Calculated maximum zone-centre phonon frequency without LO shift, estimated Vickers hardness and Debye temperature for crystals that contain aluminium

For 6 crystals that contain aluminium, the maximum zone-centre phonon frequency without LO shift, estimated Vickers hardness and Debye temperature were calculated with SevenNet-l3i5 in SevenNet. The results are listed in the table below.

| crystal | structure | max. phonon at Γ, no LO shift (cm⁻¹) | estimated Vickers hardness (GPa) | elastic Debye temperature (K) |
|---|---|---|---|---|
| AlIn4SbAs4 | Cm | 332.0 | 3 | 219.69 |
| Al4GaSb3P2 | R3m | 394.7 | 4 | 286.42 |
| AlGa4As4N | I-4m2 | 377.3 | 4 | 285.22 |
| Al4As3P | Cm | 391.6 | 5 | 369.96 |
| Al5AsP4 | R3m | 426.5 | 6 | 466.11 |
| AlIn4N5 | R3m | 720.5 | 8 | 397.81 |

As a rule, a higher maximum zone-centre phonon frequency without LO shift goes with a higher estimated Vickers hardness, though not in every case. The tendency does not hold for Al4GaSb3P2 and Al4As3P. The maximum zone-centre phonon frequency without LO shift of Al4GaSb3P2, 394.7 cm⁻¹, is higher than that of Al4As3P, 391.6 cm⁻¹, but its estimated Vickers hardness, 4 GPa, is lower than the 5 GPa of Al4As3P.